The table below lists the density and volume per atom of 8 crystals of three elements, calculated with MACE-MPA-0 in MACE 0.3.16.

| crystal | density (g/cm³) | volume per atom (Å³) |
|---|---|---|
| HfTiO4 (F-43m) | 2.90 | 27.711 |
| ZrGe3O8 (P2/c) | 5.09 | 11.879 |
| LiTiTe2 (P-3m1) | 5.44 | 23.642 |
| MgCdSe2 (R-3m) | 5.48 | 22.329 |
| Zn3SnTe4 (P4/mmm) | 6.50 | 26.367 |
| Mn2NiSi (I-4m2) | 7.24 | 11.280 |
| Sc2AlAg5 (R-3m) | 7.36 | 18.497 |
| SrPtAs (P6_3/mmc) | 8.25 | 23.980 |

The density and the volume per atom show no clear relation in this table. The density is the mean atomic mass divided by the volume per atom. With the mass in u and the volume in Å³, multiplying by 1.6605 gives the density in g/cm³.